**Density and mean nearest-neighbour distance across crystals that contain antimony**

For 9 crystals that contain antimony, density and mean nearest-neighbour distance were calculated with GFN1-xTB, using tblite. The results are tabulated below. Unlike the other columns, mean atomic mass is fixed by the formula.

```json
[
  {"crystal": "Ga4SbAs3", "structure": "P3m1", "mean atomic mass (u)": 78, "density (g/cm³)": 5.131, "mean nearest-neighbour distance (Å)": 2.5165},
  {"crystal": "Ga2In2SbP3", "structure": "Cm", "mean atomic mass (u)": 73, "density (g/cm³)": 4.800, "mean nearest-neighbour distance (Å)": 2.4805},
  {"crystal": "Ga4SbAs2P", "structure": "R3m", "mean atomic mass (u)": 73, "density (g/cm³)": 4.869, "mean nearest-neighbour distance (Å)": 2.4896},
  {"crystal": "Ga4SbAs2P", "structure": "P1", "mean atomic mass (u)": 73, "density (g/cm³)": 4.875, "mean nearest-neighbour distance (Å)": 2.4885},
  {"crystal": "Al6SbAs5", "structure": "P3m1", "mean atomic mass (u)": 55, "density (g/cm³)": 4.093, "mean nearest-neighbour distance (Å)": 2.4171},
  {"crystal": "Al4SbAs2P", "structure": "Amm2", "mean atomic mass (u)": 51, "density (g/cm³)": 3.804, "mean nearest-neighbour distance (Å)": 2.3960},
  {"crystal": "Al6SbAs2P3", "structure": "C2", "mean atomic mass (u)": 44, "density (g/cm³)": 3.325, "mean nearest-neighbour distance (Å)": 2.3970},
  {"crystal": "Al4SbP3", "structure": "Pmm2", "mean atomic mass (u)": 40, "density (g/cm³)": 3.030, "mean nearest-neighbour distance (Å)": 2.3917},
  {"crystal": "B6SbN5", "structure": "P-62m", "mean atomic mass (u)": 21, "density (g/cm³)": 3.479, "mean nearest-neighbour distance (Å)": 1.5385}
]
```

Of all entries, Ga4SbAs3 shows the largest mean nearest-neighbour distance (2.5165 Å) and B6SbN5 the smallest (1.5385 Å). A larger mean nearest-neighbour distance generally goes with a higher mean atomic mass, though not in every case. The tendency does not hold for Al6SbAs2P3 and Al4SbAs2P. Despite a larger mean nearest-neighbour distance (2.3970 Å against 2.3960 Å), Al6SbAs2P3 has a lower mean atomic mass, 44 u against 51 u.